Here are 12 point defects in crystals that contain silicon. The defect formation energy, outward shift of the neighbours and maximum shift of a host atom in each row come from PBEsol calculations run in GPAW 26.7.0.

| crystal | crystal structure | defect | defect formation energy (eV) | mean outward shift of neighbours (Å) | max. shift of a host atom (Å) |
|---|---|---|---|---|---|
| ZnSiO3 | Imm2 | Zn vacancy, cell of 29 atoms | 4.7 | 0.097 | 0.195 |
| Si5Sn3 | Pmm2 | Si-on-Sn antisite (site 1 of 3), cell of 32 atoms | 0.2 | −0.166 | 0.169 |
| Si5Ge | Imm2 | Si-on-Ge antisite, cell of 30 atoms | 0.0 | −0.039 | 0.040 |
| Si5Ge5Sn4 | Cm | Sn-on-Ge antisite (site 3 of 5), cell of 28 atoms | 0.1 | 0.121 | 0.157 |
| SiGe | Cmc2_1 | Ge-on-Si antisite, +2.4% biaxial strain in the (10-10) plane, cell of 32 atoms | 0.0 | 0.041 | 0.043 |
| SiC | P3m1 | Si vacancy (site 5 of 5), cell of 39 atoms | 7.2 | 0.257 | 0.315 |
| WSiC2 | R3m | C-on-Si antisite, cell of 28 atoms | 2.8 | −0.278 | 0.350 |
| Si13Ge3 | Cm | Si vacancy (site 12 of 13), cell of 31 atoms | 3.0 | −0.208 | 0.422 |
| SiGe5N8 | Pm | Si-on-Ge antisite (site 2 of 5), cell of 28 atoms | −2.4 | −0.084 | 0.093 |
| ScNbSi2Te8 | Cm | Si vacancy (next to 1 Nb and 3 Te), cell of 35 atoms | 1.5 | 0.023 | 0.186 |
| Si3GeO8 | C2 | Ge-on-Si antisite (site 1 of 2), cell of 24 atoms | 3.5 | 0.121 | 0.159 |
| SiGe5 | Imm2 | Ge vacancy (next to 3 Ge and 1 Si), cell of 29 atoms | 2.7 | −0.394 | 0.509 |

Crystals with a higher defect formation energy mostly have a larger maximum shift of a host atom too. The Zn vacancy in ZnSiO3 and the Ge vacancy in SiGe5 go against this. The Zn vacancy in ZnSiO3 has the higher defect formation energy, 4.7 eV to 2.7 eV, while its maximum shift of a host atom of 0.195 Å is smaller than the 0.509 Å of the Ge vacancy in SiGe5. The maximum shift of a host atom ranges from 0.040 Å for the Si-on-Ge antisite in Si5Ge up to 0.509 Å for the Ge vacancy in SiGe5. All defects here are neutral. Their energies assume atoms are exchanged with the pure elements.